Below, 10 films that contain aluminium are compared by their minimum direct gap, surface energy, ionisation energy and electron affinity, each calculated with r2SCAN as implemented in the unnamed code.

| crystal | crystal structure | film | minimum direct gap (eV) | surface energy (J/m²) | ionisation energy (eV) | electron affinity (eV) |
|---|---|---|---|---|---|---|
| Li3Al2GaO6(010) | C2/m | 12.8 Å | 4.169 | 2.19 | 6.24 | 2.08 |
| Al2SiGeO7(010) | Cm | 11.8 Å | 3.765 | 1.90 | 7.38 | 3.71 |
| AlN(110) | zinc blende | 12.4 Å | 3.556 | 2.52 | 5.82 | 2.57 |
| AlGa3P2N2(010) | Cm | 3.5 Å | 3.086 | 0.67 | 6.00 | 3.15 |
| Al2GaP3(11-20) | P3m1 | 3.9 Å | 2.643 | 0.79 | 6.16 | 3.66 |
| Al3GaP2N2(11-20) | P3m1 | 8.7 Å | 1.372 | 0.46 | 5.28 | 3.91 |
| AlSiP3(001) | Pnma | 12.1 Å | 0.887 | 0.75 | 5.33 | 4.67 |
| AlGa4P5(11-20) | R3m | 5.8 Å | 0.836 | 1.00 | 5.72 | 4.99 |
| AlInBAs3(100) | Imm2 | 7.6 Å | 0.580 | 0.61 | 4.60 | 4.38 |
| Y3AlN4(11-20) | R-3m | 5.0 Å | 0.486 | 2.38 | 3.07 | 2.59 |

Looking down the table, the crystals with a larger minimum direct gap mostly show a higher ionisation energy as well. Not every crystal follows this pattern. Compare AlN(110) and Al2GaP3(11-20), whose minimum direct gap values are 3.556 eV and 2.643 eV, respectively. Although the minimum direct gap of AlN(110) is larger, its ionisation energy (5.82 eV) is lower than that of Al2GaP3(11-20) (6.16 eV). The minimum direct gap spans from 0.486 eV for Y3AlN4(11-20) up to 4.169 eV for Li3Al2GaO6(010).